For 8 crystals that contain gallium, the bulk modulus, shear modulus and maximum zone-centre phonon frequency without LO shift were calculated with PET-OMat-S, using UPET. The results are given in the following table. Unlike the other columns, the mean atomic mass was not calculated but derived from the formula.

| crystal | structure | bulk modulus (GPa) | shear modulus (GPa) | mean atomic mass (u) | max. phonon at Γ, no LO shift (cm⁻¹) |
|---|---|---|---|---|---|
| La4Ga2N5 | C2/m | 90 | 35.80 | 69.6 | 672.2 |
| TaGaSi | P3_212 | 148 | 87.33 | 92.9 | 335.7 |
| Ga5InP6 | P3m1 | 72 | 44.43 | 54.1 | 373.2 |
| Ta2Ga3 | P4/m | 136 | 60.22 | 114.2 | 230.8 |
| GaFe2Cu2Ag3 | Pmmm | 107 | 32.98 | 79.0 | 212.5 |
| GaBi | zinc blende | 36 | 18.56 | 139.4 | 171.4 |
| AlGa7Au4 | Amm2 | 74 | 18.31 | 108.6 | 239.7 |
| YSc2Ga2N5 | R-3m | 180 | 67.04 | 38.8 | 639.3 |

The data indicate that a lower mean atomic mass is usually found alongside a higher maximum zone-centre phonon frequency without LO shift. Against the tendency, AlGa7Au4 shows a higher maximum zone-centre phonon frequency without LO shift than GaFe2Cu2Ag3 (239.7 cm⁻¹ against 212.5 cm⁻¹) together with a higher mean atomic mass (108.6 u against 79.0 u).